For 14 crystals of space group Cm, the table gives the longitudinal speed of sound and maximum zone-centre phonon frequency without LO shift as calculated with PET-OMAD-S+D3(BJ). The calculations were run in UPET.

```
crystal	longitudinal speed of sound (km/s)	max. phonon at Γ, no LO shift (cm⁻¹)
ZnCd3Se4	3.683	208.96
ScGa2In3As6	4.003	294.84
Ga5SbAs4	4.519	266.51
ScAlIn2N4	6.433	656.46
AlGa3InN5	6.836	667.26
AlGa5N6	7.568	727.03
YAl4GaN6	7.951	786.11
Y2ScAlN4	7.994	646.68
YSc4InN6	8.218	607.20
YSc5GaN7	8.624	666.73
AlB5P3N3	8.841	1383.54
YSc2Al2N5	9.047	736.95
Sc2AlGaN4	9.076	700.07
Sc2Al3GaN6	9.795	756.20
```

AlB5P3N3 has the highest maximum zone-centre phonon frequency without LO shift in the table, 1383.54 cm⁻¹, and ZnCd3Se4 the lowest, 208.96 cm⁻¹. As a rule, a higher longitudinal speed of sound goes with a higher maximum zone-centre phonon frequency without LO shift in this table, with some exceptions. Compare YSc4InN6 and AlGa3InN5: the longitudinal speed of sound is higher for YSc4InN6 (8.218 km/s, against 6.836 km/s), but the maximum zone-centre phonon frequency without LO shift is lower (607.20 cm⁻¹, against 667.26 cm⁻¹). A further case is Sc2AlGaN4 compared with YAl4GaN6. Their longitudinal speed of sound values are 9.076 km/s and 7.951 km/s, so the higher longitudinal speed of sound belongs to Sc2AlGaN4, while their maximum zone-centre phonon frequency without LO shift values are 700.07 cm⁻¹ and 786.11 cm⁻¹, which means the maximum zone-centre phonon frequency without LO shift of Sc2AlGaN4 is lower. The 11 crystals that contain nitrogen have a mean maximum zone-centre phonon frequency without LO shift of 757.66 cm⁻¹, the others one of 256.77 cm⁻¹.

Whether every one of these crystals can be made is not something these calculations can tell us, and a few exist only on paper.